Calculated net spin moment per atom, density of states near the Fermi level and degree of spin polarisation near the Fermi level of crystals of three elements

All net spin moment per atom, density of states near the Fermi level and degree of spin polarisation near the Fermi level values in the following table come from LDA calculations in GPAW. The table covers 6 crystals of three elements. I took crystal structures that had already been relaxed with r2SCAN+rVV10.

```
crystal    structure  net moment per atom (μB)  DOS within 0.2 eV of the Fermi level (states/eV per atom)  degree of spin polarisation (%)
Ga2Fe2Te5      P-3m1                       0.7                                                        1.4                            66.58
Ga2Fe2S5       P-3m1                       0.8                                                        0.9                            64.26
CoH2O2         P-3m1                       0.6                                                        0.9                            99.94
MnTeS          P-6m2                       0.8                                                        0.9                            31.79
ReSnSe4         P2/m                       0.1                                                        0.7                            14.00
TiV2S6         P-31m                       0.1                                                        0.7                            14.82
```

As a rule, where the net spin moment per atom is larger, the density of states near the Fermi level is higher too. Compare Ga2Fe2S5 with Ga2Fe2Te5: with net spin moment per atom values of 0.8 μB and 0.7 μB, the net spin moment per atom of Ga2Fe2S5 is larger. Its density of states near the Fermi level, however, is lower, at 0.9 states/eV per atom against 1.4 states/eV per atom.